Results for crystals that contain lithium: mean nearest-neighbour distance and transverse speed of sound

The following table holds calculated mean nearest-neighbour distance and transverse speed of sound for 9 crystals that contain lithium. The calculations used PET-OMAD-S and were run in UPET.

| crystal | mean nearest-neighbour distance (Å) | transverse speed of sound (km/s) |
|---|---|---|
| Li2O (antifluorite) | 1.983 | 5.794 |
| LiNbS2 (P6_3/mmc) | 2.490 | 3.468 |
| Li3AgBr4 (Pm-3m) | 2.767 | 1.831 |
| LiIn2Ir (Heusler) | 2.791 | 1.887 |
| LiIr (WC type) | 2.638 | 2.233 |
| Cs3LiF4 (Pm-3m) | 2.878 | 1.739 |
| LiBiTe2 (R-3m) | 3.018 | 1.584 |
| Li2YSbTe3Se (Pm) | 2.798 | 1.892 |
| Li2Al2Te3Se (C2) | 2.523 | 1.824 |

On the whole, a higher transverse speed of sound goes with a smaller mean nearest-neighbour distance. The tendency does not hold for Li2YSbTe3Se and Li2Al2Te3Se. Although Li2YSbTe3Se has a higher transverse speed of sound (1.892 km/s, compared with 1.824 km/s), its mean nearest-neighbour distance is larger: 2.798 Å against 2.523 Å. With 3.018 Å, LiBiTe2 has the largest mean nearest-neighbour distance of all, while the mean nearest-neighbour distance of Li2O, 1.983 Å, is the smallest in the table.